Results for crystals of space group Fmm2 that contain selenium: band gaps

For 6 crystals of space group Fmm2 that contain selenium, the band gaps were calculated with PBE, using GPAW, and are summarised in the table. The geometries were taken from an earlier relaxation with PBEsol. The column of mean atomic mass is derived from the chemical formula alone.

| crystal | band gap (eV) | mean atomic mass (u) |
|---|---|---|
| SnPb3TeSe2S | 0.000 | 132.24 |
| NbTl3Se2S2 | 1.532 | 116.01 |
| Zn4BeCdHg2Te4Se4 | 0.469 | 100.65 |
| Zn2Cd2TeSeS2 | 0.812 | 78.28 |
| TiAg4Se2S2 | 1.142 | 77.93 |
| Li2VSe2 | 0.000 | 44.55 |

No consistent tendency linking the band gap to the mean atomic mass is observed in the table. Band gaps calculated with PBE are usually smaller than measured ones.